Calculated bulk modulus, elastic constant C13 and Young's modulus of crystals that contain tellurium

The table below lists the bulk modulus, elastic constant C13 and Young's modulus of 9 crystals that contain tellurium, calculated with LDA in CP2K.

```
crystal,structure,bulk modulus (GPa),C13 (GPa),Young's modulus (GPa)
In4TeSeS2,P3m1,30.7,17,40.70
BiAsTe2S,R3m,40.9,26,63.37
BiPTe2S,R3m,42.1,26,63.91
InSbTe2Se,R3m,44.5,33,46.30
Cd2TeSe,R3m,49.6,35,41.75
Zn2CdTe3,P3m1,51.0,32,56.31
CdSnTeSe,P4/mmm,60.0,26,72.54
Zn5Te2S3,R3m,69.3,41,81.31
B2TeC,P3m1,81.3,58,117.48
```

As a rule, though with some exceptions, the elastic constant C13 is higher for crystals whose bulk modulus is higher. Compared with InSbTe2Se, CdSnTeSe has a higher bulk modulus (60.0 GPa versus 44.5 GPa) but a lower elastic constant C13 (26 GPa versus 33 GPa), contrary to the general pattern. At 58 GPa, B2TeC has the highest elastic constant C13 in the table, and In4TeSeS2, at 17 GPa, has the lowest.